Take 6 crystals of four elements. Their maximum atomic spin moment, density of states near the Fermi level and degree of spin polarisation near the Fermi level were worked out with WC in SIESTA 5.4.2, and that is what the table shows. Before any of this, the structures had been relaxed with a different method, PBE. The mean atomic mass column is different from the others, since it comes straight from the formula rather than from any calculation.

```
crystal      structure  max. spin moment of an atom (μB)  DOS within 0.2 eV of the Fermi level (states/eV per atom)  mean atomic mass (u)  degree of spin polarisation (%)
Mn6GaPbC2       P4/mmm                              2.56                                                        0.9                  63.1                               26
ZnFeNiSn          P4mm                              2.46                                                        0.8                  74.7                               54
Zr3Co3Si2Ge      P-62m                              0.28                                                        0.7                  64.4                                7
AlInCo4Ru2        R-3m                              1.53                                                        0.7                  72.5                               26
Na2CoNiAs2       P-4m2                              1.18                                                        0.7                  52.2                                1
NbFePb2O6       P4/mmm                              3.59                                                        0.2                  65.9                               47
```

NbFePb2O6 comes out with the largest maximum atomic spin moment in the table, 3.59 μB, while Zr3Co3Si2Ge has the smallest, 0.28 μB. The maximum atomic spin moment and the degree of spin polarisation near the Fermi level go the same way on the whole, in that the larger the one, the higher the other, as a rule rather than without fail. Compare Mn6GaPbC2 with ZnFeNiSn. The maximum atomic spin moment is larger for Mn6GaPbC2 (2.56 μB against 2.46 μB), but the degree of spin polarisation near the Fermi level of Mn6GaPbC2 is lower (26 % against 54 %). Of the crystals here, 3 contain cobalt. Their mean maximum atomic spin moment is 1.00 μB, against 2.87 μB for the others.